Films with (100) faces that contain silicon: work function and density of states near the Fermi level

This brief covers 6 films with (100) faces that contain silicon. For each, it gives work function and density of states near the Fermi level. The values come from optB88-vdW calculations run in CP2K 2026.2. Structure relaxation used a different method: PBEsol.

```
crystal        crystal structure                    film  work function (eV)  DOS within 0.2 eV of the Fermi level (states/eV per atom)
Pt2SiGe(100)                Pmma                   4.9 Å                 5.1                                                       0.18
PtSi(100)                   Pnma                   5.6 Å                 5.3                                                       0.54
Hf2SiGe3(100)                  –  8 Å, Si at the surface                 4.7                                                       0.70
ScSi(100)                   Cmcm                   7.9 Å                 4.2                                                       0.96
WMoSi4(100)                 C2/m                   3.9 Å                 4.6                                                       1.12
TiSi2(100)                  Cmcm                   3.5 Å                 4.5                                                       1.15
```

- The density of states near the Fermi level and the work function tend to move in opposite directions. Crystals with a higher density of states near the Fermi level mostly have a smaller work function.
- Compare PtSi(100) with Pt2SiGe(100). The density of states near the Fermi level of PtSi(100) is higher, at 0.54 states/eV per atom against 0.18 states/eV per atom. The work function of PtSi(100) is larger, at 5.3 eV against 5.1 eV. This breaks the trend.
- PtSi(100) has the largest work function in the table: 5.3 eV. ScSi(100) has the smallest: 4.2 eV.